**Crystals that contain hafnium, calculated mean nearest-neighbour distance and formation energy**

SIESTA calculations with PBEsol give the mean nearest-neighbour distance and formation energy listed here for 18 crystals that contain hafnium. The mean atomic mass follows directly from the composition and was not calculated.

```
crystal	structure	mean nearest-neighbour distance (Å)	mean atomic mass (u)	formation energy (eV/atom)
HfSiO4	P-3m1	1.75	45.1	-2.8605
HfGe3O8	Cm	1.85	43.7	-2.0838
HfNb3O8	Pmmm	2.03	48.8	-2.8832
ZrHfO4	P2_1/c	2.08	55.6	-3.5810
Hf3SnO8	Pmmm	2.18	65.2	-3.1045
CsCaHfNbO6	F-43m	2.19	54.0	-2.9926
Hf2TiN3	P2/m	2.19	74.5	-2.1688
HfRuN2	P-6m2	2.20	76.9	-0.5861
ZrHf5C2N4	C2/m	2.25	88.6	-1.8335
Ba2ZrHfO6	Fm-3m	2.25	64.0	-3.5484
Hf2CoRu2Si4	Imm2	2.42	81.2	-0.4973
Ca3Hf3Sn2C2	P-4m2	2.48	91.7	-0.4212
Hf3SnS8	R-3m	2.54	75.9	-1.3617
ZrHfTiNi3Sn3	Cm	2.57	94.4	-0.6377
HfSeS	Cm	2.57	96.5	-1.5669
Ca3HfAs2C	P-6m2	2.60	65.8	-0.5142
HfMoAs4	Cm	2.61	95.7	-0.5087
Hf2In5	P4/mbm	3.03	133.0	-0.1911
```

Formation energy ranges from −3.5810 eV/atom for ZrHfO4 to −0.1911 eV/atom for Hf2In5. A higher formation energy is mostly found in crystals whose mean nearest-neighbour distance is larger.

The trend fails for Ba2ZrHfO6 against HfGe3O8. Mean nearest-neighbour distance: 2.25 Å and 1.85 Å. Formation energy: −3.5484 eV/atom and −2.0838 eV/atom. So Ba2ZrHfO6 has the larger mean nearest-neighbour distance, yet its formation energy is lower. A similar mean nearest-neighbour distance need not mean a similar formation energy. Hf3SnO8 has 2.18 Å and −3.1045 eV/atom, HfRuN2 has 2.20 Å and −0.5861 eV/atom. The 7 crystals that contain oxygen have a mean formation energy of −3.0077 eV/atom, the others one of −0.9352 eV/atom.